Calculated density and mean nearest-neighbour distance of crystals that contain niobium

Calculated values of the density and mean nearest-neighbour distance are presented for 14 crystals that contain niobium. The calculations were carried out with SevenNet 0.13.0 at the SevenNet-l3i5 level. Unlike the other columns, the mean atomic mass is determined by the formula and not by calculation.

\begin{tabular}{lrrrr}
\hline
crystal & structure & density (g/cm³) & mean nearest-neighbour distance (Å) & mean atomic mass (u) \\
\hline
NaNb2HO6 & R3 & 4.10 & 1.790 & 31 \\
Li2NbPO6 & R3 & 3.88 & 1.827 & 23 \\
NbV2MoO8 & Pmmm & 5.04 & 1.982 & 35 \\
LaLuNb2O8 & C2 & 6.57 & 1.983 & 52 \\
HfNbN2 & P-6m2 & 10.90 & 2.245 & 75 \\
ZrNb3C2N2 & P-3m1 & 7.59 & 2.247 & 53 \\
Nb2AsC & P6\_3/mmc & 7.75 & 2.354 & 68 \\
Nb2AlCo7Mo3 & R3m & 9.01 & 2.471 & 70 \\
NbCr2 & cubic Laves & 7.76 & 2.602 & 66 \\
ScNbFe2Mo2 & Imm2 & 7.84 & 2.639 & 74 \\
Nb2CuPt & P4/mmm & 11.37 & 2.641 & 111 \\
NbIr & Pmma & 14.55 & 2.774 & 143 \\
NbZn3 & Cu3Au type & 7.80 & 2.792 & 72 \\
Ta3NbAl4 & I4/mmm & 9.20 & 2.864 & 93 \\
\hline
\end{tabular}

On the whole, the data show a positive tendency, with a larger mean nearest-neighbour distance mostly found alongside a higher mean atomic mass. HfNbN2 and NbCr2 run counter to this tendency. The mean atomic mass of HfNbN2 (75 u) exceeds that of NbCr2 (66 u), whereas the mean nearest-neighbour distance of HfNbN2 (2.245 Å) is smaller than that of NbCr2 (2.602 Å). The mean nearest-neighbour distance is largest for Ta3NbAl4, at 2.864 Å, and smallest for NaNb2HO6, at 1.790 Å.

The synthesisability of all these crystals cannot be assessed from such calculations, and certain of them are known only as hypothetical structures.